6 crystals that contain germanium with their band gap, effective electron mass and formation energy, calculated with PBEsol in VASP 6.6.1.

```
crystal        structure  band gap (eV)  electron mass (mₑ)  formation energy (eV/atom)
Sc2TaNbGe4O16         C2            3.0                2.81                     -2.4765
GeC             wurtzite            2.3                0.33                      0.3618
HfSiGe2O8            I-4            1.9                0.32                     -2.3146
GeSiC2             P-4m2            1.4                0.30                      0.0502
ZrHfGeSnO8          Pmmm            1.3                0.34                     -2.6090
ZrTiGe2O6         P4/mmm            1.1                0.25                     -2.0888
```

On the whole, the larger the effective electron mass, the larger the band gap. ZrHfGeSnO8 and HfSiGe2O8 go against this. ZrHfGeSnO8 has the larger effective electron mass (0.34 mₑ against 0.32 mₑ) but a smaller band gap (1.3 eV against 1.9 eV). These calculations do not show whether all of these crystals can be made. Some exist only on paper.